**Computed volumes per atom of selected crystals of space group I4/mmm that contain tellurium**

The table below lists the volumes per atom of 18 crystals of space group I4/mmm that contain tellurium, calculated with PET-OMat-S in UPET. The mean atomic mass follows from the formula, so it is not a calculated result.

```
crystal      mean atomic mass (u)  volume per atom (Å³)
InPb4Te5                   158.16                34.689
Pb5Te4S                    157.85                33.851
Sn4PbTe5                   132.00                33.430
Sn2Pb2TeSe3                127.04                30.421
Cd2SnTe3                   121.05                30.069
Sn3Te2Se                   115.05                31.206
Sn5Te4S                    113.60                31.399
Cd5Te4S                    110.45                27.560
Ge2SnTe3                   107.80                29.115
Sn3TeSe2                   106.95                29.555
Ge4SnTe5                   104.72                28.363
Cd3Te2S                    104.08                26.679
Gd2TeO2                     94.82                19.972
La2TeS2                     93.91                30.742
Sm2TeO2                     92.06                20.632
Ge5Te4S                     90.56                25.966
La2TeO2                     87.48                22.614
Y2TeO2                      67.48                19.374
```

The volume per atom ranges from 19.374 Å³ for Y2TeO2 to 34.689 Å³ for InPb4Te5. Where the mean atomic mass is higher, the volume per atom is mostly larger as well.

Not every pair follows the pattern. For Cd5Te4S and La2TeS2, the mean atomic masses are 110.45 u and 93.91 u, so Cd5Te4S has the higher mean atomic mass, yet the volumes per atom are 27.560 Å³ and 30.742 Å³, and the volume per atom of Cd5Te4S is the smaller one. With mean atomic masses of 94.82 u and 93.91 u, Gd2TeO2 and La2TeS2 are almost alike in this respect, yet their volumes per atom of 19.972 Å³ and 30.742 Å³ are clearly apart. Averaged over the 4 crystals that contain oxygen, the volume per atom is 20.648 Å³, compared with 30.218 Å³ for the rest. Moving one element down its group gives the series Ge5Te4S 25.966 Å³, Sn5Te4S 31.399 Å³, Pb5Te4S 33.851 Å³, and along it the volume per atom grows with each step.